**Calculated elastic constant C33 and elastic constant C12 of crystals of space group P-6m2**

We calculated the elastic constant C33 and elastic constant C12 of 9 crystals of space group P-6m2. The method was PBE, and the program was the unnamed code. The results are in the table.

```json
[
  {"crystal": "CsBa2AsBr2", "C33 (GPa)": 38.52, "C12 (GPa)": 15.66},
  {"crystal": "Ca2BrCl3", "C33 (GPa)": 104.58, "C12 (GPa)": 26.04},
  {"crystal": "LiY6In", "C33 (GPa)": 67.11, "C12 (GPa)": 31.83},
  {"crystal": "InCu2Sb", "C33 (GPa)": 138.49, "C12 (GPa)": 72.38},
  {"crystal": "ZnCdO2", "C33 (GPa)": 144.04, "C12 (GPa)": 119.26},
  {"crystal": "MgZnO2", "C33 (GPa)": 190.08, "C12 (GPa)": 120.81},
  {"crystal": "LuGaIn2O6", "C33 (GPa)": 223.14, "C12 (GPa)": 147.86},
  {"crystal": "HfNbN2", "C33 (GPa)": 566.54, "C12 (GPa)": 174.79},
  {"crystal": "Ru6WMo", "C33 (GPa)": 585.66, "C12 (GPa)": 198.87}
]
```

The elastic constant C12 was highest for Ru6WMo (198.87 GPa) and lowest for CsBa2AsBr2 (15.66 GPa). We saw a tendency in the table. Where the elastic constant C33 was higher, the elastic constant C12 was mostly higher too. An exception appeared with Ca2BrCl3. Its elastic constant C33 of 104.58 GPa exceeded the 67.11 GPa of LiY6In. Its elastic constant C12 of 26.04 GPa was nonetheless lower than that of LiY6In, which was 31.83 GPa.